Calculated data: band gaps of 9 crystals that contain iodine. Method: r2SCAN+rVV10. Program: VASP 6.6.1. Relaxation of the structures was done earlier, with rev-vdW-DF2. Mean atomic mass does not depend on the calculations. The formula fixes it.

```json
[
  {"crystal": "Cr2PIBr2", "structure": "Pmm2", "mean atomic mass (u)": 70, "band gap (eV)": 0.000},
  {"crystal": "SrGeI2F2", "structure": "R-3m", "mean atomic mass (u)": 75, "band gap (eV)": 2.596},
  {"crystal": "Cr2TeI2O", "structure": "Pmm2", "mean atomic mass (u)": 84, "band gap (eV)": 0.000},
  {"crystal": "BaGeI2F2", "structure": "R-3m", "mean atomic mass (u)": 84, "band gap (eV)": 1.833},
  {"crystal": "Cd2Si2As3I3", "structure": "Cm", "mean atomic mass (u)": 89, "band gap (eV)": 0.000},
  {"crystal": "GaI", "structure": "C2/m", "mean atomic mass (u)": 98, "band gap (eV)": 0.960},
  {"crystal": "WMoP2I2", "structure": "P-6m2", "mean atomic mass (u)": 99, "band gap (eV)": 0.000},
  {"crystal": "GeSnI2Br2", "structure": "R3m", "mean atomic mass (u)": 101, "band gap (eV)": 1.976},
  {"crystal": "GeBi2Sb2I2", "structure": "R-3m", "mean atomic mass (u)": 141, "band gap (eV)": 0.206}
]
```

The mean band gap is 1.653 eV over the 4 crystals that contain germanium. Over the others it is 0.192 eV. There is no clear link between mean atomic mass and band gap here.